### Mean nearest-neighbour distance and work function for a set of films that contain molybdenum

The values of mean nearest-neighbour distance and work function below were calculated, not measured. They cover 7 films that contain molybdenum and were obtained with PBEsol in the unnamed plane-wave code.

```
crystal	crystal structure	film	mean nearest-neighbour distance (Å)	work function (eV)
W4Mo3(110)	I4/mmm	11.1 Å	2.6590	4.746
MoAs2(110)	C2/m	12.1 Å	2.5234	4.761
CoMo(101)	P4/mmm	8.5 Å	2.5011	5.049
Ta2Mo2AsP3(010)	Cm	5.0 Å	2.4205	4.620
Fe3Co5Mo2(110)	–	10 Å, Mo at the surface	2.4065	4.579
MoP(11-20)	WC type	9.6 Å	2.4041	4.604
MoO2(110)	fluorite	8.7 Å	2.0560	3.853
```

The largest work function belongs to CoMo(101). The smallest belongs to MoO2(110). As a tendency, a larger work function goes with a larger mean nearest-neighbour distance. One exception involves CoMo(101) and W4Mo3(110). Of the two, CoMo(101) has the larger work function, 5.049 eV to 4.746 eV. Its mean nearest-neighbour distance, at 2.5011 Å, is smaller than the 2.6590 Å of W4Mo3(110).